# Crystals that contain titanium: density and volume per atom

The density and volume per atom of 8 crystals that contain titanium were calculated with PBEsol in VASP 6.6.1 and are gathered in the table that follows.

| crystal | density (g/cm³) | volume per atom (Å³) |
|---|---|---|
| RbScTiO4 (I4mm) | 3.9 | 14.89 |
| Ti2TaAl8W (Imm2) | 6.1 | 15.44 |
| Ti4Sb2AsP (P2/m) | 6.1 | 18.28 |
| SrCaTiPtO6 (I-4) | 6.6 | 11.65 |
| TiNb2WO8 (Pmmm) | 6.7 | 11.23 |
| HfTi2CN2 (C2/m) | 8.4 | 10.29 |
| TiRh (CsCl type) | 8.7 | 14.46 |
| TiTaSi (Pnma) | 8.9 | 15.91 |

Of the crystals in the table, Ti4Sb2AsP has the largest volume per atom, at 18.28 Å³, and HfTi2CN2 has the smallest, at 10.29 Å³. Within this table there is no discernible connection between the volume per atom and the density. Density equals mean atomic mass over volume per atom. If the mass is given in u and the volume in Å³, a factor of 1.6605 converts the ratio to g/cm³.